# Table of formation energy, longitudinal speed of sound and Young's modulus for crystals of space group C2

Below are formation energy, longitudinal speed of sound and Young's modulus of 18 crystals of space group C2. All values were calculated with PBEsol in the unnamed code.

```json
[
  {"crystal": "BeCu2GeTe2Se2", "formation energy (eV/atom)": -0.22, "longitudinal speed of sound (km/s)": 4.292, "Young's modulus (GPa)": 80.02},
  {"crystal": "Ga2Cu2SeS3", "formation energy (eV/atom)": -0.58, "longitudinal speed of sound (km/s)": 5.221, "Young's modulus (GPa)": 94.79},
  {"crystal": "Nb3AsP2", "formation energy (eV/atom)": -0.98, "longitudinal speed of sound (km/s)": 6.900, "Young's modulus (GPa)": 278.12},
  {"crystal": "LuYTa2O8", "formation energy (eV/atom)": -3.31, "longitudinal speed of sound (km/s)": 5.558, "Young's modulus (GPa)": 201.34},
  {"crystal": "Al2GaInB2Sb6", "formation energy (eV/atom)": 0.22, "longitudinal speed of sound (km/s)": 4.402, "Young's modulus (GPa)": 80.65},
  {"crystal": "In2Cu2SeS3", "formation energy (eV/atom)": -0.49, "longitudinal speed of sound (km/s)": 4.555, "Young's modulus (GPa)": 68.39},
  {"crystal": "CaMg5N4", "formation energy (eV/atom)": -0.77, "longitudinal speed of sound (km/s)": 8.250, "Young's modulus (GPa)": 159.00},
  {"crystal": "Na2Al2SeS3", "formation energy (eV/atom)": -1.17, "longitudinal speed of sound (km/s)": 4.450, "Young's modulus (GPa)": 30.17},
  {"crystal": "ZnCd2Te3", "formation energy (eV/atom)": -0.38, "longitudinal speed of sound (km/s)": 3.373, "Young's modulus (GPa)": 44.78},
  {"crystal": "SiGeSn2O8", "formation energy (eV/atom)": -1.79, "longitudinal speed of sound (km/s)": 2.602, "Young's modulus (GPa)": 27.16},
  {"crystal": "ZrTiSi3Ge", "formation energy (eV/atom)": -0.60, "longitudinal speed of sound (km/s)": 7.182, "Young's modulus (GPa)": 243.50},
  {"crystal": "Cd2Sn2AsP3", "formation energy (eV/atom)": -0.09, "longitudinal speed of sound (km/s)": 4.438, "Young's modulus (GPa)": 74.21},
  {"crystal": "Al2Ga3InP6", "formation energy (eV/atom)": -0.42, "longitudinal speed of sound (km/s)": 6.220, "Young's modulus (GPa)": 116.42},
  {"crystal": "TiNbSi3Ge", "formation energy (eV/atom)": -0.61, "longitudinal speed of sound (km/s)": 7.613, "Young's modulus (GPa)": 299.01},
  {"crystal": "AlGaP2O8", "formation energy (eV/atom)": -2.43, "longitudinal speed of sound (km/s)": 4.194, "Young's modulus (GPa)": 47.08},
  {"crystal": "TiSiO4", "formation energy (eV/atom)": -2.92, "longitudinal speed of sound (km/s)": 3.847, "Young's modulus (GPa)": 31.05},
  {"crystal": "Mg2Ge2As3P", "formation energy (eV/atom)": -0.25, "longitudinal speed of sound (km/s)": 4.909, "Young's modulus (GPa)": 68.17},
  {"crystal": "Fe2TeSO8F2", "formation energy (eV/atom)": -1.27, "longitudinal speed of sound (km/s)": 4.617, "Young's modulus (GPa)": 76.57}
]
```

A higher Young's modulus generally goes with a higher longitudinal speed of sound here, though not in every case. Al2GaInB2Sb6 and Mg2Ge2As3P go against this: Al2GaInB2Sb6 has the higher Young's modulus (80.65 GPa against 68.17 GPa) but the lower longitudinal speed of sound (4.402 km/s against 4.909 km/s). The same holds for BeCu2GeTe2Se2 and In2Cu2SeS3, with 80.02 GPa and 68.39 GPa for Young's modulus, and 4.292 km/s and 4.555 km/s for longitudinal speed of sound. So BeCu2GeTe2Se2 combines the higher Young's modulus with the lower longitudinal speed of sound.